# Calculated formation energy and band gap of crystals that contain yttrium

Calculations with PBE in CP2K 2026.2 provided the formation energy and band gap of 16 crystals that contain yttrium, which are listed in the table below. The mean atomic mass follows from the chemical formula, so it does not depend on the calculations.

| crystal | structure | mean atomic mass (u) | formation energy (eV/atom) | band gap (eV) |
|---|---|---|---|---|
| YAlBi2O6 | P4/mmm | 63 | −1.8191 | 0.000 |
| YAuH2O4 | Pm | 44 | −1.3562 | 0.000 |
| YSbSe3 | Immm | 90 | −0.8012 | 0.000 |
| NaYPd10 | P6/mmm | 98 | −0.2471 | 0.000 |
| Lu2YAlO6 | P4/mmm | 56 | −2.2901 | 0.000 |
| CaY6Au | P-6m2 | 96 | 0.0098 | 0.000 |
| Y2HfTiC8 | Pmmm | 42 | 0.1819 | 0.000 |
| YScAl2N4 | Cmmm | 30 | −1.2131 | 0.831 |
| NaYZnN2 | I4mm | 41 | −0.5654 | 0.929 |
| Y2Sc3GaN6 | R3 | 39 | −1.4868 | 1.370 |
| La2YAl3O9 | Cmmm | 39 | −3.2129 | 3.117 |
| BaCaYAsO6 | F-43m | 44 | −2.4999 | 3.374 |
| LuYGa2O6 | I-42m | 50 | −2.5125 | 3.689 |
| LaYH2O4 | P-1 | 37 | −2.5933 | 4.006 |
| LuYAl2O6 | Pmma | 41 | −3.2539 | 4.510 |
| Y3ScO6 | R3 | 41 | −3.5217 | 4.579 |

The formation energy ranges from −3.5217 eV/atom for Y3ScO6 to 0.1819 eV/atom for Y2HfTiC8. Crystals with a higher formation energy tend to have a smaller band gap.

The comparison of NaYZnN2 with YAlBi2O6 departs from the trend: the formation energy is −0.5654 eV/atom for NaYZnN2 and −1.8191 eV/atom for YAlBi2O6, but the band gap is 0.929 eV and 0.000 eV, so NaYZnN2 has the larger value. A further exception is YScAl2N4 against Lu2YAlO6: its formation energy is higher (−1.2131 eV/atom against −2.2901 eV/atom), yet its band gap is larger (0.831 eV against 0.000 eV).